What follows are calculated surface energy and work function for 8 films with (100) faces. I did the calculations in VASP 6.6.1 at the PBE level.

```
crystal        crystal structure    film  surface energy (J/m²)  work function (eV)
NbW2(100)                   Fmmm   6.4 Å                   3.55                 4.1
Co2ReWP2(100)             Pmn2_1   5.7 Å                   2.30                 4.8
RuWO4(100)                  Cmmm   3.4 Å                   1.90                 6.0
Re2SiGe(100)                P2_1   9.7 Å                   1.81                 4.5
TiAl3(100)                I4/mmm   7.7 Å                   1.81                 4.3
Ti2SiSn(100)              Pmn2_1   5.7 Å                   1.42                 4.2
TiWO4(100)               P-42_1m   9.6 Å                   0.80                 5.0
Li3Mg2(100)                 C2/m  21.6 Å                   0.80                 3.6
```

As far as I can tell, knowing the work function of a crystal in this set tells you little about its surface energy. RuWO4(100) comes out on top in work function at 6.0 eV, while Li3Mg2(100) sits at the bottom with 3.6 eV. For the 4 crystals that contain tungsten I get a mean work function of 5.0 eV, against 4.2 eV for all the others.